This table reports calculated lattice parameter a and minimum optical phonon frequency for 9 crystals with the wurtzite structure. The calculations were made with vdW-DF-C09 in SIESTA 5.4.2.

```
crystal  a (Å)  min. optical phonon at Γ (cm⁻¹)
CuO       3.08                               66
AlN       3.13                              232
GaN       3.20                              141
ZnO       3.24                               52
InN       3.58                               76
AlP       3.88                               95
SiGe      3.94                               63
CdSe      4.30                               24
AlSb      4.36                               51
```

AlSb has the largest lattice parameter a in the table, at 4.36 Å, while CuO has the smallest, at 3.08 Å. As a tendency, the minimum optical phonon frequency and the lattice parameter a run in opposite directions: the crystals whose minimum optical phonon frequency is higher mostly have a lattice parameter a that is smaller. GaN does not fit this tendency: its minimum optical phonon frequency is higher than that of CuO (141 cm⁻¹ against 66 cm⁻¹), yet its lattice parameter a is larger (3.20 Å against 3.08 Å). AlP and ZnO also depart from the tendency. Although the minimum optical phonon frequency of AlP is higher, at 95 cm⁻¹ compared with 52 cm⁻¹ for ZnO, its lattice parameter a (3.88 Å) is larger than that of ZnO (3.24 Å). Averaged over the 3 crystals that contain nitrogen, the lattice parameter a is 3.30 Å. For the rest of the table, the mean is 3.80 Å. Each step down the group in AlN 3.13 Å, GaN 3.20 Å, InN 3.58 Å brings an increase in lattice parameter a.